Films with (11-20) faces that contain phosphorus, calculated band gap and ionisation energy

All values in this table were calculated with LDA, using GPAW. It covers the band gap and ionisation energy of 12 films with (11-20) faces that contain phosphorus. The crystal structures had been relaxed with r2SCAN beforehand.

```
crystal           crystal structure   film  band gap (eV)  ionisation energy (eV)
AlP(11-20)                 wurtzite  9.7 Å            1.9                   5.830
GaAlP2(11-20)                  P3m1  9.6 Å            1.6                   5.787
GaInP2(11-20)                   R3m  4.0 Å            1.8                   5.737
AlGaAsP(11-20)                 P3m1  9.8 Å            1.4                   5.522
Al2AsP(11-20)                   R3m  7.9 Å            1.2                   5.722
Ba2TlPCl2(11-20)              P-6m2  8.9 Å            0.4                   3.146
GaBP2(11-20)                    R3m  3.5 Å            1.5                   5.841
AlGeP(11-20)                   P3m1  7.8 Å            0.5                   5.184
AlGa2AsP2(11-20)               P3m1  7.9 Å            1.1                   5.551
Al2PN(11-20)                    R3m  8.7 Å            0.7                   5.154
Ca2PI(11-20)                   R-3m  8.6 Å            1.4                   4.072
Cd2PCl(11-20)                  P3m1  8.6 Å            0.7                   5.537
```

GaBP2(11-20) came out with the highest ionisation energy, 5.841 eV. At the other end, Ba2TlPCl2(11-20) gave 3.146 eV. A larger band gap mostly went together with a higher ionisation energy. Against the tendency, Ca2PI(11-20) shows a larger band gap than Cd2PCl(11-20) (1.4 eV vs. 0.7 eV), while its ionisation energy is lower (4.072 eV vs. 5.537 eV). The 5 crystals that contain gallium had a mean ionisation energy of 5.688 eV, the others one of 4.949 eV.